Calculated minimum direct gaps of crystals of space group R-3m

Calculations with r2SCAN in VASP gave the minimum direct gaps of 13 crystals of space group R-3m. The table shows the results. A separate relaxation with PBE+D3(BJ) gave the crystal structures used here. The mean atomic mass is set by the formula of each crystal. The calculations do not affect it.

| crystal | minimum direct gap (eV) | mean atomic mass (u) |
|---|---|---|
| Bi2Te3 | 0.5 | 160.15 |
| Bi2Te2S | 0.3 | 141.04 |
| Bi2TeSe2 | 0.8 | 140.70 |
| Bi2Se3 | 0.4 | 130.97 |
| Sc2Te3 | 1.3 | 94.54 |
| Y2Se3 | 2.5 | 82.95 |
| MgIn2Se4 | 0.9 | 81.40 |
| Sb2S3 | 0.4 | 67.94 |
| CdCl2 | 4.3 | 61.10 |
| ZrNCl | 2.5 | 46.89 |
| ZnCl2 | 5.0 | 45.43 |
| CaCl2 | 6.2 | 36.99 |
| NiO2 | 1.5 | 30.23 |

In most cases, a larger minimum direct gap comes with a lower mean atomic mass. Sc2Te3 and Sb2S3 break the pattern. The minimum direct gap is 1.3 eV for Sc2Te3 and 0.4 eV for Sb2S3. The mean atomic mass is 94.54 u for Sc2Te3 and 67.94 u for Sb2S3, so that of Sc2Te3 is higher.

CdCl2 likewise goes against the tendency when set beside NiO2. Its minimum direct gap of 4.3 eV exceeds the 1.5 eV of NiO2. However, the mean atomic mass of CdCl2 is higher: 61.10 u, against 30.23 u for NiO2. Among these crystals, 4 contain chlorine. Their mean minimum direct gap is 4.5 eV. For the rest it is 1.0 eV.